With N12 in VASP, the change in volume per atom and distance to the site's neighbours were calculated for 10 point defects in crystals that contain copper. The table collects the results.

| crystal | crystal structure | defect | change in volume (%) | mean distance to neighbours (Å) |
|---|---|---|---|---|
| Cu2ZnSnSe4 | I-42m | Bi-doped, cell of 40 atoms | 4.3 | 2.81 |
| TiAlCu2 | Heusler | Zr-doped, cell of 32 atoms | 1.5 | 2.68 |
| Cu3Au | Cu3Au type | Pt-doped, cell of 32 atoms | -0.8 | 2.62 |
| Cu2HgSnSe4 | I-42m | In-doped, cell of 40 atoms | -0.2 | 2.59 |
| Cu | fcc | As-doped, cell of 27 atoms | 1.1 | 2.57 |
| Ga2CuAsSe2 | I-4m2 | Sn-doped, cell of 54 atoms | 1.1 | 2.53 |
| AlCu2BS4 | I-4 | Sn-doped, cell of 32 atoms | 3.1 | 2.53 |
| Cu2HgGeS4 | I-42m | Ag-doped, cell of 32 atoms | -0.8 | 2.50 |
| Cu2GeSe2S | Cmc2_1 | P-doped, cell of 36 atoms | -0.3 | 2.26 |
| CuBC4N4 | P-43m | Ag-doped, cell of 40 atoms | 4.4 | 2.21 |

As far as this table goes, change in volume per atom does not follow distance to the site's neighbours in any clear way. The largest distance to the site's neighbours in the table belongs to Bi-doped Cu2ZnSnSe4, at 2.81 Å, and the smallest to Ag-doped CuBC4N4, at 2.21 Å.